The table lists the maximum shift of a host atom and outward shift of the neighbours of 15 oxygen vacancies in crystals that contain oxygen, all calculated with MACE-MPA-0 in MACE.

```
crystal     crystal structure                                                                            defect  max. shift of a host atom (Å)  mean outward shift of neighbours (Å)
MgZn2O3                    Cm                                         O vacancy (site 2 of 6), cell of 23 atoms                          0.791                                 -0.06
MnHO2                  P2_1/c                                         O vacancy (4-fold site), cell of 31 atoms                          0.423                                  0.07
KNbO3                    Amm2                                         O vacancy (6-fold site), cell of 29 atoms                          0.377                                  0.30
Si3SnO8                  C2/m                               O vacancy (next to 2 Si and 1 Sn), cell of 47 atoms                          0.354                                  0.02
FeRuBi2O6                  R3                                         O vacancy (4-fold site), cell of 29 atoms                          0.271                                 -0.10
MgZn3O4                  P3m1                                         O vacancy (site 4 of 8), cell of 47 atoms                          0.315                                 -0.11
CaCdBi4O12                 Pm                                         O vacancy (site 2 of 8), cell of 35 atoms                          0.361                                  0.13
Zn2Al3InO8                 Cm                                         O vacancy (site 5 of 8), cell of 27 atoms                          0.398                                 -0.09
Ba2ZnHgO4              P4/mmm  O vacancy (6-fold site), +2% biaxial strain in the (001) plane, cell of 31 atoms                          0.273                                  0.08
ReW2O9                   Cmmm                                         O vacancy (site 1 of 4), cell of 23 atoms                          0.246                                  0.21
InCu7O4                  P2/m                                         O vacancy (3-fold site), cell of 23 atoms                          0.371                                 -0.27
Na2NbSbO6                  R3                                         O vacancy (3-fold site), cell of 39 atoms                          0.494                                  0.14
BaTaSbO6                 P312                                                       O vacancy, cell of 26 atoms                          0.546                                  0.14
BaZr2PbO6                Amm2                                         O vacancy (site 4 of 4), cell of 29 atoms                          0.953                                  0.22
MgScGaO4                  R3m                               O vacancy (next to 1 Mg and 3 Sc), cell of 27 atoms                          0.317                                  0.20
```

In this table, the outward shift of the neighbours and the maximum shift of a host atom show no clear relation. At 0.953 Å, the maximum shift of a host atom of the O vacancy in BaZr2PbO6 is the largest in the set. That of the O vacancy in ReW2O9, 0.246 Å, is the smallest. Averaged over the 3 crystals that contain barium, the maximum shift of a host atom comes to 0.591 Å. For the others the mean is 0.393 Å.